### Net spin moment per atom, volume per atom and formation energy of crystals that contain antimony

The values of net spin moment per atom, volume per atom and formation energy in this table are calculated, not measured. They come from PBE+U runs in VASP for 8 crystals that contain antimony. Mean atomic masses are taken from the formulas.

```
crystal              net moment per atom (μB)  mean atomic mass (u)  volume per atom (Å³)  formation energy (eV/atom)
EuAl2Sb4 (Pnma)                           1.0                  99.0                  30.4                       −0.34
Gd3Al2Sb3P6 (I-43m)                       1.6                  76.9                  26.5                       −0.03
Ni2PbSb3O8 (Ama2)                         0.0                  58.4                  15.8                       −1.52
CoSb2O6 (P4_2/mnm)                        0.3                  44.3                  11.7                       −1.81
NaNi2SbO4 (P4/nmm)                        0.5                  40.8                  15.2                       −1.40
Mn2Cr2Sb2O9 (P-3c1)                       1.0                  40.1                  11.9                       −1.97
CrCo2SbO6 (Cmcm)                          0.5                  38.8                  13.6                       −1.56
LiMn2SbO6 (P4mm)                          0.6                  33.5                  11.7                       −1.72
```

The formation energy is highest for Gd3Al2Sb3P6, with −0.03 eV/atom. It is lowest for Mn2Cr2Sb2O9, with −1.97 eV/atom. Sorting by formation energy roughly sorts by volume per atom in the same direction. The match is not exact. LiMn2SbO6 and Mn2Cr2Sb2O9 do not fit the tendency. The formation energy is −1.72 eV/atom for LiMn2SbO6 and −1.97 eV/atom for Mn2Cr2Sb2O9. The volume per atom is 11.7 Å³ for LiMn2SbO6 and 11.9 Å³ for Mn2Cr2Sb2O9, so the volume per atom of LiMn2SbO6 is smaller.

Calculations of this kind do not show whether all of these crystals can be made. Some exist only on paper.